Densities of states near the Fermi level of crystals of space group P-6m2

This table covers 6 crystals of space group P-6m2. The columns give densities of states near the Fermi level, calculated with optB86b-vdW using VASP. Structure relaxation was done separately, with PBEsol. The mean atomic mass is not a result of the calculations. It follows from the formula.

| crystal | DOS within 0.2 eV of the Fermi level (states/eV per atom) | mean atomic mass (u) |
|---|---|---|
| Pt4SiGe | 0.447 | 146.84 |
| Pd4SiGe | 0.481 | 87.73 |
| Ir4SiGe | 0.492 | 144.93 |
| Ni4SiGe | 0.572 | 55.91 |
| V6GeSn | 1.244 | 62.12 |
| V6GePb | 1.261 | 73.19 |

As a tendency, a higher mean atomic mass goes with a lower density of states near the Fermi level. V6GePb and Ni4SiGe go against the tendency. The mean atomic mass is higher for V6GePb, at 73.19 u against 55.91 u. Its density of states near the Fermi level is still higher, at 1.261 states/eV per atom against 0.572 states/eV per atom.